For 11 crystals that contain tin, the mean nearest-neighbour distances were calculated with PBEsol in VASP. The values are collected in the following table. The column with the mean atomic mass is derived from the formula and not from any calculation.

| crystal | structure | mean nearest-neighbour distance (Å) | mean atomic mass (u) |
|---|---|---|---|
| ZrSiGeSnO8 | Pmmm | 1.91 | 36.55 |
| Ca2TiSnO6 | Fm-3m | 2.10 | 34.27 |
| NiCu4AgSn2 | Amm2 | 2.63 | 82.27 |
| SnClF | P4/nmm | 2.65 | 57.72 |
| CoSn | CsCl type | 2.69 | 88.82 |
| NiAu3Sn4 | Pmma | 2.70 | 140.56 |
| Cd3Au9SnPb2 | R3 | 2.78 | 176.20 |
| Mg6SnP | Amm2 | 2.82 | 36.94 |
| InCuSn | I4mm | 2.82 | 99.03 |
| Ag2Au7Sn3 | P3m1 | 2.86 | 162.55 |
| ZnSnTe2 | R-3m | 2.93 | 109.82 |

The mean nearest-neighbour distance and the mean atomic mass tend to rise together: where the mean nearest-neighbour distance is larger, the mean atomic mass is mostly higher too. Mg6SnP and CoSn run against this tendency. Mg6SnP has the larger mean nearest-neighbour distance of the two (2.82 Å and 2.69 Å), while its mean atomic mass is lower (36.94 u and 88.82 u). Likewise, ZnSnTe2 has a larger mean nearest-neighbour distance than Cd3Au9SnPb2 (2.93 Å versus 2.78 Å), while its mean atomic mass is lower, at 109.82 u against 176.20 u.